### Gap between filled and empty levels and maximum atomic spin moment of point defects in crystals that contain aluminium

This section reports calculated gap between filled and empty levels and maximum atomic spin moment for 6 point defects in crystals that contain aluminium. All values come from PBE+D3(BJ) calculations carried out in CP2K.

| crystal | crystal structure | defect | gap between filled and empty levels (eV) | max. spin moment of an atom (μB) |
|---|---|---|---|---|
| CaAlF5 | C2/c | Ge-doped, cell of 28 atoms | 0.50 | 0.857 |
| AlBPN | P-6m2 | C-doped, cell of 48 atoms | 0.31 | 0.787 |
| AlB3P2N2 | Cm | B vacancy (site 1 of 3), cell of 31 atoms | 0.29 | 0.580 |
| AlCl3 | C2/m | Cl vacancy (site 2 of 2), +2.4% biaxial strain in the (001) plane, cell of 31 atoms | 1.11 | 0.437 |
| Al2Se2BrCl | Pmm2 | Al vacancy (next to 2 Cl and 4 Se), −1.2% biaxial strain in the (001) plane, cell of 23 atoms | 0.09 | 0.418 |
| AlInHgTe4 | I-4 | Te-on-In antisite, cell of 35 atoms | 0.06 | 0.395 |

The maximum atomic spin moment ranges from 0.395 μB for the Te-on-In antisite in AlInHgTe4 up to 0.857 μB for Ge-doped CaAlF5. There is a general tendency for the maximum atomic spin moment to be larger where the gap between filled and empty levels is larger, although the pattern is not strict. An exception is the Cl vacancy in AlCl3 compared with C-doped AlBPN: although the gap between filled and empty levels of the Cl vacancy in AlCl3 is larger (1.11 eV against 0.31 eV), its maximum atomic spin moment is smaller (0.437 μB against 0.787 μB).